Crystals of three elements: maximum zone-centre phonon frequency without LO shift and elastic constant C44

The table below covers 17 crystals of three elements. The maximum zone-centre phonon frequency without LO shift and elastic constant C44 in it were calculated with PET-OMat-S, using UPET. The mean atomic mass isn't something we calculated. It follows directly from the formula.

```
crystal    structure  max. phonon at Γ, no LO shift (cm⁻¹)  mean atomic mass (u)  C44 (GPa)
Si2GeC3        I-4m2                                 820.8                  27.5     206.34
TaSi6C7          R3m                                 876.2                  31.0      84.06
HfV5N6         P-6m2                                 682.9                  43.1     113.32
Si2PbC3        I-4m2                                 733.5                  49.9     112.35
Nb5C2N3        P-6m2                                 656.5                  53.1     155.24
BaSrSi4        P-3m1                                 401.7                  56.2      48.59
Zr2Hf3N5      I4/mmm                                 510.4                  78.8     101.88
Fe3Co2Pt       P-3m1                                 257.8                  80.1      28.54
LaVZn2        P4/mmm                                 192.7                  80.2      41.02
Ni3PtGe4          R3                                 210.0                  82.7      21.30
Ti2NiW        P4/mmm                                 297.1                  84.6      50.20
FeCo2Pd4        R-3m                                 239.0                  85.6      60.98
Ta3NbNi8        P3m1                                 380.1                  92.1      63.68
Al2Cu3Ir3       R-3m                                 317.7                 102.7       6.51
La2GaIn       P4/mmm                                 110.2                 115.6      33.85
ZnPd4Pb        P-6m2                                 195.5                 116.4      11.81
CdIr3N         Pm-3m                                 211.8                 140.6      61.60
```

The elastic constant C44 spans from 6.51 GPa for Al2Cu3Ir3 up to 206.34 GPa for Si2GeC3. Now compare elastic constant C44 with maximum zone-centre phonon frequency without LO shift: crystals with a higher elastic constant C44 mostly have a higher maximum zone-centre phonon frequency without LO shift too.

If you compare LaVZn2 with Al2Cu3Ir3, it goes against the trend. LaVZn2 has the higher elastic constant C44 (41.02 GPa against 6.51 GPa), and still its maximum zone-centre phonon frequency without LO shift (192.7 cm⁻¹) is lower than that of Al2Cu3Ir3 (317.7 cm⁻¹). Going by the trend, Nb5C2N3 has the higher elastic constant C44, 155.24 GPa against 84.06 GPa for TaSi6C7, so one would expect the usual ordering in maximum zone-centre phonon frequency without LO shift. It does not hold here either, since 656.5 cm⁻¹ for Nb5C2N3 is lower than 876.2 cm⁻¹ for TaSi6C7. Take the 4 crystals that contain carbon. Their mean elastic constant C44 is 139.50 GPa. For the remaining crystals it's 49.48 GPa.